Results for point defects in crystals that contain nitrogen, maximum gap near the Fermi level, maximum atomic spin moment and defect formation energy

Calculated maximum gap near the Fermi level, maximum atomic spin moment and defect formation energy are given for 9 point defects in crystals that contain nitrogen. The calculations were done with PBEsol in Quantum ESPRESSO 7.5.

| crystal | crystal structure | defect | max. gap near the Fermi level (eV) | max. spin moment of an atom (μB) | defect formation energy (eV) |
|---|---|---|---|---|---|
| Ga2InN3 | I-4m2 | In vacancy, cell of 29 atoms | 0.4 | 0.44 | 5.801 |
| GaAlN2 | Pmc2_1 | H interstitial, cell of 33 atoms | 1.1 | 0.43 | 2.669 |
| Hf3Ge3N8 | R3 | N vacancy (next to 1 Ge and 2 Hf), cell of 27 atoms | 1.2 | 0.08 | 2.676 |
| Al5BN6 | R3 | B interstitial, cell of 49 atoms | 1.5 | 0.14 | 4.776 |
| Ge2SiN4 | I-42d | Ge vacancy, cell of 27 atoms | 1.8 | 0.44 | 8.462 |
| ZnSiN2 | R-3m | N vacancy, cell of 27 atoms | 2.0 | 0.03 | 3.821 |
| Al3BN4 | P-42m | Al vacancy (site 2 of 2), +2.4% biaxial strain in the (001) plane, cell of 31 atoms | 2.3 | 0.36 | 7.634 |
| AlBN2 | P3m1 | B vacancy (site 2 of 2), −2% biaxial strain in the (0001) plane, cell of 31 atoms | 2.5 | 0.20 | 7.063 |
| Si5GeN8 | Pm | Si vacancy (site 1 of 5), cell of 27 atoms | 3.1 | 0.58 | 11.787 |

Of all entries, the maximum gap near the Fermi level of the Si vacancy in Si5GeN8 is largest (3.1 eV). That of the In vacancy in Ga2InN3 is smallest (0.4 eV). In most cases, a higher defect formation energy goes with a larger maximum gap near the Fermi level. Exceptions may occur. Against this tendency, the maximum gap near the Fermi level of the In vacancy in Ga2InN3 (0.4 eV) is smaller than that of the N vacancy in Hf3Ge3N8 (1.2 eV), although the In vacancy in Ga2InN3 has a higher defect formation energy (5.801 eV against 2.676 eV). The tendency is likewise broken by the Ge vacancy in Ge2SiN4 and the B vacancy in AlBN2. For the Ge vacancy in Ge2SiN4, a defect formation energy of 8.462 eV is obtained. For the B vacancy in AlBN2, 7.063 eV is obtained. So the Ge vacancy in Ge2SiN4 has the higher defect formation energy. Its maximum gap near the Fermi level of 1.8 eV is still smaller than that of the B vacancy in AlBN2 (2.5 eV). Of these crystals, 3 contain silicon. Their mean maximum gap near the Fermi level is 2.3 eV. For the others, it is 1.5 eV.